# Computed density, formation energy and mean nearest-neighbour distance of selected crystals of three elements

The table lists the density, formation energy and mean nearest-neighbour distance of 13 crystals of three elements, calculated with PBE in VASP 6.6.1. Mean atomic mass is taken from the formula, not from the calculations.

```
crystal   structure  mean atomic mass (u)  density (g/cm³)  formation energy (eV/atom)  mean nearest-neighbour distance (Å)
Hf3SiO8       P-43m                    58              9.1                       -3.31                                1.908
MnGeO3          R3c                    35              5.6                       -1.46                                1.939
Mg2Zn3S5        R3m                    41              3.2                       -1.04                                2.378
HfNi2Si2     I4/mmm                    70              8.6                       -0.76                                2.391
In3ICl2       P-6m2                    90              4.1                       -0.72                                3.280
Al3AsP2       I-4m2                    36              2.8                       -0.58                                2.406
Cd7Se5S2       Immm                    89              6.5                       -0.48                                2.804
La2Al3Ru       R-3m                    77              6.1                       -0.47                                2.960
Ta2CuPt      P4/mmm                   155             15.9                       -0.11                                2.758
InCu2Sb        Pmma                    91              7.8                        0.01                                2.638
Ni3SnBi       P-6m2                   101             10.0                        0.02                                2.526
GaCoW2      Heusler                   124             14.4                        0.36                                2.649
Si3GePb2      P-6m2                    95              5.7                        0.36                                2.519
```

A higher formation energy mostly goes with a higher mean atomic mass in this table. One case against the trend: for Si3GePb2 the formation energy is 0.36 eV/atom and the mean atomic mass is 95 u, for Ta2CuPt the formation energy is -0.11 eV/atom and the mean atomic mass is 155 u. The higher formation energy here comes with the lower mean atomic mass. Likewise, Al3AsP2 has a higher formation energy than Hf3SiO8 (-0.58 eV/atom, -3.31 eV/atom), and still its mean atomic mass of 36 u is lower than the 58 u found for Hf3SiO8. As a rule PBE gives slightly larger volumes than experiment, hence slightly lower densities.